## Table of densities for crystals of space group Pm

The 8 crystals of space group Pm in the table come with their densities. These are LDA results from VASP 6.6.1. The mean atomic mass is not a calculated result. It follows from the formula.

```
crystal	density (g/cm³)	mean atomic mass (u)
GaIn5As6	5.7	91.11
Ga2In2SbAs3	5.7	89.45
NiPdPt2Si4	10.0	83.45
GaInAsP	5.2	72.61
Zr2HfMoSi4	7.4	71.15
Al2Cu3Ag3	8.6	71.03
Ni4SiGe3	8.0	60.09
Mg3Cd5S8	4.0	55.72
```

The density ranges from 4.0 g/cm³ for Mg3Cd5S8 to 10.0 g/cm³ for NiPdPt2Si4. Sorting by mean atomic mass does not bring any clear order into the density. Averaged over the 3 crystals that contain silicon, the density is 8.5 g/cm³. For the rest it is 5.8 g/cm³.